### Computed effective hole mass and band gap for crystals that contain sodium

Calculations with PBE+D3(BJ), performed in VASP, provide the effective hole mass and band gap of the 8 crystals that contain sodium shown below. Structural relaxation preceded the calculations and was carried out with PBE. The mean atomic mass is not a calculated result but follows directly from the chemical formula.

```
crystal     structure  mean atomic mass (u)  hole mass (mₑ)  band gap (eV)
NaLiSe2          P3m1                  47.0             1.0          0.328
NaCu7O4          C2/m                  44.3             1.2          0.765
Na2Li2Se3S       P3m1                  41.1             1.3          0.480
NaLiSeS          P3m1                  35.2             1.3          0.649
Na2Li2SeS3       P3m1                  29.4             1.4          0.890
NaLiS2           P3m1                  23.5             1.6          1.163
Na3BiSe3        P2_13                  73.6             1.6          1.843
Na4GeCS6           Cm                  30.7             3.0          1.292
```

Of the crystals listed, Na4GeCS6 has the largest effective hole mass, at 3.0 mₑ, and NaLiSe2 has the smallest, at 1.0 mₑ. As a rule, though with some exceptions, the band gap is larger for crystals whose effective hole mass is larger. Compared with NaCu7O4, Na2Li2Se3S has a larger effective hole mass (1.3 mₑ versus 1.2 mₑ) but a smaller band gap (0.480 eV versus 0.765 eV), contrary to the general pattern. A mean effective hole mass of 1.3 mₑ is found for the 5 crystals that contain selenium, against 1.9 mₑ for all others in the table.

It remains open, from calculations like these, whether each crystal can be made. Some of them exist only on paper.